A table of distance to the site's neighbours and gap between filled and empty levels for mercury-doped crystals

We start with a table of 10 mercury-doped crystals. Its columns show the distance to the site's neighbours and gap between filled and empty levels, each calculated with the unnamed code at the r2SCAN level.

```json
[
  {"crystal": "Li2O", "crystal structure": "antifluorite", "defect": "Hg-doped, cell of 48 atoms", "mean distance to neighbours (Å)": 2.36, "gap between filled and empty levels (eV)": 0.7},
  {"crystal": "CdSe", "crystal structure": "wurtzite", "defect": "Hg-doped, cell of 36 atoms", "mean distance to neighbours (Å)": 2.68, "gap between filled and empty levels (eV)": 1.0},
  {"crystal": "ZnSiP2", "crystal structure": "I-42d", "defect": "Hg-doped, cell of 40 atoms", "mean distance to neighbours (Å)": 2.51, "gap between filled and empty levels (eV)": 1.6},
  {"crystal": "Al8SbAs7", "crystal structure": "C2", "defect": "Hg-doped, cell of 32 atoms", "mean distance to neighbours (Å)": 2.65, "gap between filled and empty levels (eV)": 0.0},
  {"crystal": "Ga4SnSb2Te", "crystal structure": "I-42m", "defect": "Hg-doped, cell of 32 atoms", "mean distance to neighbours (Å)": 2.79, "gap between filled and empty levels (eV)": 0.0},
  {"crystal": "GaF3", "crystal structure": "R-3c", "defect": "Hg-doped, cell of 32 atoms", "mean distance to neighbours (Å)": 2.15, "gap between filled and empty levels (eV)": 0.0},
  {"crystal": "AlIn3Se4", "crystal structure": "–", "defect": "Hg-doped, sheet, cell of 24 atoms", "mean distance to neighbours (Å)": 2.77, "gap between filled and empty levels (eV)": 0.0},
  {"crystal": "MgZn2CdS4", "crystal structure": "P3m1", "defect": "Hg-doped, cell of 32 atoms", "mean distance to neighbours (Å)": 2.52, "gap between filled and empty levels (eV)": 2.0},
  {"crystal": "ScAl2In3N6", "crystal structure": "P31m", "defect": "Hg-doped, cell of 36 atoms", "mean distance to neighbours (Å)": 2.25, "gap between filled and empty levels (eV)": 0.0},
  {"crystal": "CdTe", "crystal structure": "wurtzite", "defect": "Hg-doped, cell of 36 atoms", "mean distance to neighbours (Å)": 2.85, "gap between filled and empty levels (eV)": 1.1}
]
```

Sorting the table by gap between filled and empty levels does not put the distance to the site's neighbours into any recognisable order. Among the crystals in the table, 3 contain cadmium. Their mean gap between filled and empty levels is 1.4 eV, whereas the mean for the others is 0.3 eV.